# Band gap and formation energy for a set of crystals of space group R-3m that contain oxygen

The table lists the band gap and formation energy of 10 crystals of space group R-3m that contain oxygen, calculated with PBEsol in GPAW. Unlike the other columns, the mean atomic mass follows from the chemical formula rather than from calculation.

| crystal | mean atomic mass (u) | band gap (eV) | formation energy (eV/atom) |
|---|---|---|---|
| TiTaO4 | 48.80 | 0.0 | -2.72 |
| Cu3AuO2 | 69.93 | 0.0 | -0.23 |
| NaSbO2 | 44.19 | 0.2 | -1.24 |
| MgNiO2 | 28.75 | 1.0 | -1.67 |
| TiSnO4 | 38.43 | 1.6 | -2.18 |
| BaMgC2O6 | 28.17 | 4.1 | -2.22 |
| Mg3P2O8 | 20.22 | 4.7 | -2.49 |
| Ba3P2O8 | 46.30 | 5.2 | -2.92 |
| Ca3P2O8 | 23.86 | 5.6 | -2.91 |
| Sr3P2O8 | 34.83 | 5.6 | -2.95 |

Among the listed crystals, formation energy is highest for Cu3AuO2 (-0.23 eV/atom) and lowest for Sr3P2O8 (-2.95 eV/atom). The data show a general trend of formation energy falling with increasing band gap.

For TiSnO4 and TiTaO4 the trend does not hold: TiSnO4 has the larger band gap (1.6 eV, 0.0 eV for TiTaO4), and its formation energy of -2.18 eV/atom is higher than the -2.72 eV/atom of TiTaO4. The formation energy averages -2.82 eV/atom over the 4 entries that contain phosphorus and -1.71 eV/atom over all other entries. Moving down the group, the formation energy varies non-monotonically (Mg3P2O8 -2.49 eV/atom, Ca3P2O8 -2.91 eV/atom, Sr3P2O8 -2.95 eV/atom, Ba3P2O8 -2.92 eV/atom).

Band gaps calculated with PBEsol are typically smaller than measured values.